**Computed ionisation energy, minimum direct gap and electron affinity of films that contain antimony**

The table lists the ionisation energy, minimum direct gap and electron affinity of 15 films that contain antimony, calculated with r2SCAN in VASP 6.6.1. The geometries used here come from a relaxation with PBE.

```
crystal               crystal structure                    film  ionisation energy (eV)  minimum direct gap (eV)  electron affinity (eV)
Al2InSb2As(11-20)                  P3m1                   4.4 Å                    5.41                      1.8                    3.64
Al2Ga2InSb5(11-20)                  R3m                   4.5 Å                    5.17                      1.6                    3.77
Al2In2SbP3(11-20)                     –  8 Å, Sb at the surface                    5.39                      1.7                    3.78
Ga2InSb2As(11-20)                  P3m1                   8.8 Å                    4.92                      1.0                    3.93
In2SbAs(11-20)                     P3m1                   9.0 Å                    5.12                      1.2                    3.97
AlInSbAs(11-20)                     R3m                   8.8 Å                    5.19                      1.2                    3.98
In5Sb4As(100)                     I-4m2                   9.3 Å                    4.83                      0.8                    4.00
Al2Ga2BiSb2As(11-20)                  –  9 Å, As at the surface                    4.92                      0.9                    4.03
Al5GaSb6(010)                        Cm                  13.2 Å                    5.00                      1.5                    4.05
AlSb(110)                   zinc blende                  19.8 Å                    5.06                      1.6                    4.14
Al3SbAs2(11-20)                    P3m1                   8.3 Å                    5.36                      1.5                    4.15
PbSb2O6(11-20)                    P-31m                   5.4 Å                    7.25                      3.1                    4.28
AlInSbP(11-20)                     P3m1                   6.5 Å                    5.35                      1.3                    4.32
Al3Sb2P(100)                      I-4m2                  10.6 Å                    5.05                      1.1                    4.41
PbSbAsO6(11-20)                    P312                  10.4 Å                    7.55                      2.9                    4.66
```

In most cases, the crystal with the higher ionisation energy also has the larger minimum direct gap. AlInSbP(11-20) and AlSb(110) go against this. AlInSbP(11-20) has the higher ionisation energy (5.35 eV against 5.06 eV), yet its minimum direct gap is smaller: 1.3 eV against 1.6 eV.